## Table of defect formation energy, gap between filled and empty levels and outward shift of the neighbours for point defects in crystals that contain zinc

The table below lists the defect formation energy, gap between filled and empty levels and outward shift of the neighbours of 9 point defects in crystals that contain zinc, all calculated with PBEsol in VASP 6.6.1.

| crystal | crystal structure | defect | defect formation energy (eV) | gap between filled and empty levels (eV) | mean outward shift of neighbours (Å) |
|---|---|---|---|---|---|
| ZnGeP2 | I-42d | Zn vacancy, cell of 31 atoms | 2.89 | 0.000 | -0.211 |
| ZnHg4Te5 | R3m | Te vacancy (site 3 of 5), cell of 29 atoms | 1.52 | 0.000 | -0.188 |
| Zn3SeS2 | R3m | S vacancy (site 1 of 2), cell of 23 atoms | 3.75 | 1.310 | -0.184 |
| MgZn2Se3 | P3m1 | Zn-on-Mg antisite, cell of 24 atoms | 1.05 | 1.356 | -0.085 |
| ZnCdC4S4N4 | I-4 | N-on-S antisite, cell of 28 atoms | 1.97 | 0.290 | -0.030 |
| NaZnAs | P4/nmm | As-on-Na antisite, cell of 24 atoms | 2.16 | 0.000 | -0.021 |
| MgZnGe2O6 | R3 | Zn vacancy, cell of 39 atoms | 6.04 | 0.000 | 0.080 |
| Zn2SeS | P-4m2 | Se-on-S antisite, −0.8% biaxial strain in the (001) plane, cell of 32 atoms | 0.31 | 1.549 | 0.091 |
| Mg3Zn4O7 | R3m | Zn vacancy (site 1 of 4), cell of 41 atoms | 5.71 | 0.000 | 0.257 |

The Zn vacancy in Mg3Zn4O7 has the largest outward shift of the neighbours in the table, at 0.257 Å, and the Zn vacancy in ZnGeP2 the smallest, at -0.211 Å. There is no clear trend linking outward shift of the neighbours and defect formation energy among these crystals. Averaged over the 3 crystals that contain magnesium, the outward shift of the neighbours is 0.084 Å. Averaged over all the others, it is -0.090 Å.

Defect energies here describe neutral defects, where atoms are exchanged with the pure elements.